### A table of lattice parameter c, effective hole mass, mean nearest-neighbour distance and minimum direct gap for crystals of space group Cmm2 that contain selenium

For 6 crystals of space group Cmm2 that contain selenium I computed the lattice parameter c, effective hole mass, mean nearest-neighbour distance and minimum direct gap with PBEsol in SIESTA 5.4.2. The table gives the results.

| crystal | c (Å) | hole mass (mₑ) | mean nearest-neighbour distance (Å) | minimum direct gap (eV) |
|---|---|---|---|---|
| Li3TaTe2Se2 | 6.388 | 1.073 | 2.53 | 2.29 |
| NbCu3Se2S2 | 5.533 | 0.648 | 2.35 | 1.92 |
| TaAg3Te2Se2 | 6.257 | 0.484 | 2.59 | 1.76 |
| MgCd3Se2S2 | 5.944 | 0.349 | 2.53 | 1.28 |
| TaAu3Te2Se2 | 6.118 | 0.333 | 2.59 | 1.31 |
| ZnCd3Se2S2 | 5.877 | 0.248 | 2.46 | 0.95 |

In general, where the lattice parameter c is larger, the mean nearest-neighbour distance tends to be larger too. One exception is Li3TaTe2Se2: its lattice parameter c is larger than that of TaAu3Te2Se2 (6.388 Å against 6.118 Å), yet its mean nearest-neighbour distance is smaller (2.53 Å against 2.59 Å). The mean lattice parameter c is 6.254 Å for the 3 crystals that contain tellurium and 5.785 Å for the remaining ones. The lattice parameter c ranges from 5.533 Å for NbCu3Se2S2 to 6.388 Å for Li3TaTe2Se2.